# Computed density and formation energy for crystals that contain hafnium

The table collects the calculated density and formation energy of 12 crystals that contain hafnium, obtained with PBE as implemented in the unnamed plane-wave code.

```
crystal              density (g/cm³)  formation energy (eV/atom)
ZrHfSi2O8 (Pm)                  5.66                      -2.925
BaCaHfSnO6 (I-4)                6.82                      -2.728
HfSnO4 (P2/c)                   6.99                      -2.500
Ba2HfTiO6 (P4/mmm)              7.09                      -3.197
Ba2HfTiO6 (Fm-3m)               7.14                      -3.207
SrHf2PbO6 (Pmm2)                8.54                      -2.899
HfRuPb2O6 (C2/m)                9.79                      -1.715
ZrHfCN (R3m)                    9.90                      -1.383
HfNbN2 (Ama2)                  11.05                      -1.348
HfMo2 (cubic Laves)            11.34                      -0.169
HfNi2 (cubic Laves)            11.80                      -0.480
Hf3RuN2 (Cc)                   12.90                      -0.887
```

A broad positive relation between density and formation energy is seen: the crystals with a higher density mostly show a higher formation energy. The tendency does not hold for Ba2HfTiO6 (Fm-3m) and BaCaHfSnO6. With a density of 7.14 g/cm³, Ba2HfTiO6 (Fm-3m) exceeds BaCaHfSnO6 (6.82 g/cm³), but its formation energy, -3.207 eV/atom, is lower than that of BaCaHfSnO6, -2.728 eV/atom.